Calculated mean nearest-neighbour distance, formation energy and elastic constant C33: crystals of three elements

The table below collects the mean nearest-neighbour distance, formation energy and elastic constant C33 for 12 crystals of three elements, computed with PET-MAD-S 1.6+D3(BJ) in UPET 0.3.1.

| crystal | structure | mean nearest-neighbour distance (Å) | formation energy (eV/atom) | C33 (GPa) |
|---|---|---|---|---|
| Sc4GaN5 | R3m | 2.05 | -1.65 | 264.6 |
| Zn3HgS4 | P3m1 | 2.35 | -0.83 | 140.1 |
| ZnSiN2 | R3m | 1.77 | -0.74 | 387.3 |
| Al7GaP8 | R3m | 2.36 | -0.69 | 167.1 |
| ZnHgS2 | P3m1 | 2.38 | -0.62 | 126.8 |
| Al6As5P | P3m1 | 2.42 | -0.60 | 156.3 |
| Al3Ga4As7 | R3m | 2.44 | -0.51 | 138.8 |
| AlGaTe2 | P3m1 | 2.57 | -0.45 | 27.9 |
| AlIn6As7 | R3m | 2.58 | -0.39 | 111.1 |
| In5As3P2 | R3m | 2.58 | -0.36 | 110.5 |
| In5As2P3 | R3m | 2.56 | -0.36 | 115.1 |
| Al2InSb3 | I-4m2 | 2.69 | -0.21 | 69.2 |

Of all the crystals here, ZnSiN2 gives the highest elastic constant C33, 387.3 GPa, and AlGaTe2 the lowest elastic constant C33, 27.9 GPa. As a rough rule in this table, a higher elastic constant C33 goes along with a smaller mean nearest-neighbour distance, with some exceptions. Not every pair fits. With 111.1 GPa, AlIn6As7 has a higher elastic constant C33 than AlGaTe2 (27.9 GPa), and still its mean nearest-neighbour distance of 2.58 Å is larger than that of AlGaTe2, 2.57 Å. On average, the 3 crystals that contain zinc come to an elastic constant C33 of 218.1 GPa, while the remaining crystals average 129.0 GPa.